**Crystals that contain sodium: calculated mean nearest-neighbour distance and density**

Using revPBE+D3 within SIESTA, we calculated the mean nearest-neighbour distance and density of 6 crystals that contain sodium. The results are collected in the table.

\begin{tabular}{lrrr}
\hline
crystal & structure & mean nearest-neighbour distance (Å) & density (g/cm³) \\
\hline
Na2O & Pnma & 2.3539 & 2.603 \\
NaInO2 & R-3m & 2.3029 & 5.394 \\
Na2O & antifluorite & 2.4349 & 2.315 \\
Na3P & I4/mmm & 3.0053 & 1.985 \\
Na9SbP2 & Immm & 3.0209 & 2.364 \\
Na2CO3 & C2/m & 1.6968 & 2.425 \\
\hline
\end{tabular}

Crystals with a higher density tend to have a smaller mean nearest-neighbour distance. This tendency is not without exceptions. Although Na2O (Pnma) has the higher density (2.603 g/cm³ against 2.425 g/cm³ for Na2CO3), its mean nearest-neighbour distance of 2.3539 Å is larger than that of Na2CO3, 1.6968 Å. The density ranges from 1.985 g/cm³ for Na3P to 5.394 g/cm³ for NaInO2.